### Crystals of space group P3m1 that contain arsenic: calculated minimum direct gaps

This table holds calculated values, not measured ones: the minimum direct gaps of 7 crystals of space group P3m1 that contain arsenic, obtained with PBE+D3(BJ) in CP2K. All structures come from an earlier relaxation with PBEsol. The mean atomic mass is given by the formula and does not depend on the calculations.

| crystal | mean atomic mass (u) | minimum direct gap (eV) |
|---|---|---|
| Al2AsP | 40 | 2.2 |
| AlIn5As3P3 | 77 | 0.4 |
| AlGa2As3 | 65 | 0.8 |
| Al4Ga2As5P | 54 | 1.1 |
| Al3AsP2 | 36 | 2.4 |
| AlGaInAs3 | 73 | 0.2 |
| LaZnAgAs2 | 92 | 0.2 |

As a tendency, the minimum direct gap falls as the mean atomic mass rises in this table. AlIn5As3P3 and AlGaInAs3 go against this: with 77 u against 73 u, AlIn5As3P3 has the higher mean atomic mass, while its minimum direct gap (0.4 eV) is larger than that of AlGaInAs3 (0.2 eV). If I take the 4 crystals that contain phosphorus, their minimum direct gaps average 1.5 eV. For the rest of the table the average is 0.4 eV.